Results for elemental crystals: shortest interatomic distance and density

For 14 elemental crystals, the shortest interatomic distance and density given here were obtained from calculations with PBE, performed in the unnamed plane-wave code.

```
crystal  structure  shortest distance (Å)  density (g/cm³)
Lu             hcp                   3.41             10.0
Fe             bcc                   2.45              8.2
W          diamond                   2.52             12.3
Pd             fcc                   2.79             11.5
Ag             fcc                   2.93             10.0
C          diamond                   1.55              3.5
Li             bcc                   2.98              0.6
Sb         diamond                   3.02              4.7
Ta         diamond                   2.64             10.6
Gd             hcp                   3.61              7.8
Hf         diamond                   2.83              8.5
C         P4_32_12                   1.57              3.5
Ni         diamond                   2.21              5.9
Ir             fcc                   2.74             22.0
```

The values of the shortest interatomic distance span the interval between 1.55 Å, found for C (diamond), and 3.61 Å, found for Gd. Within this table, the shortest interatomic distance and the density show no clear relation to each other. For Ag the shortest interatomic distance is 2.93 Å and for Li it is 2.98 Å, almost the same value, while the density amounts to 10.0 g/cm³ for the former and 0.6 g/cm³ for the latter.